Computed density, Poisson's ratio, bulk modulus and longitudinal speed of sound across crystals of space group Pmm2 that contain arsenic

The table below lists the density, Poisson's ratio, bulk modulus and longitudinal speed of sound of 11 crystals of space group Pmm2 that contain arsenic, all calculated with PET-OMat-S in UPET 0.3.1.

<table>
<tr><th>crystal</th><th>density (g/cm³)</th><th>Poisson's ratio</th><th>bulk modulus (GPa)</th><th>longitudinal speed of sound (km/s)</th></tr>
<tr><td>Al4As3P</td><td>3.31</td><td>0.2570</td><td>70.80</td><td>6.2</td></tr>
<tr><td>Al4SbAs2P</td><td>3.50</td><td>0.2550</td><td>64.75</td><td>5.7</td></tr>
<tr><td>InBAsP</td><td>4.98</td><td>0.3585</td><td>81.02</td><td>4.8</td></tr>
<tr><td>Ga4SbAs2P</td><td>4.93</td><td>0.2353</td><td>57.36</td><td>4.6</td></tr>
<tr><td>TaNb3Bi2As2</td><td>10.33</td><td>0.2967</td><td>133.57</td><td>4.6</td></tr>
<tr><td>Ga2In2As3P</td><td>5.02</td><td>0.2624</td><td>55.23</td><td>4.4</td></tr>
<tr><td>In4SbAs2P</td><td>5.20</td><td>0.2740</td><td>46.45</td><td>3.9</td></tr>
<tr><td>Ga4BiSbAs2</td><td>5.69</td><td>0.2394</td><td>46.17</td><td>3.9</td></tr>
<tr><td>GaTlAsP</td><td>6.05</td><td>0.2725</td><td>52.63</td><td>3.9</td></tr>
<tr><td>Ga2In2Sb3As</td><td>5.33</td><td>0.2705</td><td>41.71</td><td>3.7</td></tr>
<tr><td>CaMgAsBr</td><td>2.73</td><td>0.3710</td><td>23.39</td><td>3.4</td></tr>
</table>

On the whole, the bulk modulus and the longitudinal speed of sound go up together: a higher bulk modulus tends to come with a higher longitudinal speed of sound. The trend breaks for TaNb3Bi2As2 and Al4SbAs2P. TaNb3Bi2As2 has a bulk modulus of 133.57 GPa and Al4SbAs2P one of 64.75 GPa, yet the longitudinal speed of sound is 4.6 km/s for TaNb3Bi2As2 and 5.7 km/s for Al4SbAs2P, so lower for TaNb3Bi2As2. Al4As3P comes out with the highest longitudinal speed of sound, at 6.2 km/s, while CaMgAsBr has the lowest longitudinal speed of sound, at 3.4 km/s.